Crystals of three elements: calculated band gaps

For this exercise we took 12 crystals of three elements and calculated their band gaps with HSE06@PBE, using GPAW. The results are in the table. The structures used here came from an earlier relaxation with LDA. Note for beginners: the mean atomic mass was obtained from the chemical formula alone, not from the calculations.

| crystal | structure | mean atomic mass (u) | band gap (eV) |
|---|---|---|---|
| ZnSnP2 | Pmn2_1 | 62 | 1.27 |
| KNbO3 | R3m | 36 | 3.85 |
| SiGeO4 | I4_1md | 27 | 5.31 |
| GaAlN2 | P-4m2 | 31 | 4.37 |
| HfSnS3 | Pnma | 79 | 1.44 |
| ZrSiO4 | I4_1/amd | 31 | 7.00 |
| Si2Ge3Sn | Imm2 | 65 | 0.82 |
| CsGaF4 | I-4m2 | 46 | 8.14 |
| CsICl2 | R-3m | 83 | 3.21 |
| ZnGeN2 | Pna2_1 | 42 | 3.40 |
| WMoO6 | Imma | 47 | 1.83 |
| ZrSnO3 | cubic perovskite | 52 | 2.71 |

As a rule, a larger band gap went along with a lower mean atomic mass in this table. The rule was a tendency, and it had exceptions. The trend breaks for CsGaF4 and GaAlN2. Although the band gap of CsGaF4 is larger (8.14 eV, compared with 4.37 eV for GaAlN2), the mean atomic mass of CsGaF4 is higher (46 u, compared with 31 u). Among the crystals, 4 contain tin. Their mean band gap was 1.56 eV, while the others had a mean band gap of 4.64 eV. The largest band gap in the table belonged to CsGaF4, with 8.14 eV, and the smallest to Si2Ge3Sn, with 0.82 eV.